Values of mean nearest-neighbour distance and density for a set of crystals that contain tantalum

For 10 crystals that contain tantalum, I calculated the mean nearest-neighbour distance and density with PET-OMAD-S in UPET 0.3.1, and the results are in the table below. The average atomic mass column needs no calculation beyond the formula itself.

| crystal | structure | mean nearest-neighbour distance (Å) | mean atomic mass (u) | density (g/cm³) |
|---|---|---|---|---|
| Sc3Ta2 | P3m1 | 2.9953 | 99.4 | 8.118 |
| LaTaO4 | P-4m2 | 2.1529 | 64.0 | 8.462 |
| HfTaSi4 | F222 | 2.5829 | 78.6 | 8.703 |
| Sc2Ta2GaAs | F222 | 2.6999 | 99.4 | 9.368 |
| ZrTa3Si4 | Pmm2 | 2.6394 | 93.3 | 9.571 |
| Ta2MoB6 | R-3m | 1.9752 | 58.1 | 10.835 |
| TiTa3C4 | I4/mmm | 2.1942 | 79.8 | 12.403 |
| TaWCN | Pmm2 | 2.1990 | 97.7 | 15.471 |
| Ta3W3C5 | Cm | 2.1614 | 104.9 | 15.598 |
| TaW2Mo | Pmmm | 2.7427 | 161.1 | 16.721 |

Broadly speaking, a crystal with a larger mean nearest-neighbour distance also has a higher mean atomic mass, but the pattern is not strict. ZrTa3Si4 doesn't follow this. Its mean nearest-neighbour distance is larger than that of Ta3W3C5 (2.6394 Å against 2.1614 Å), yet its mean atomic mass, 93.3 u, is lower than the 104.9 u of Ta3W3C5.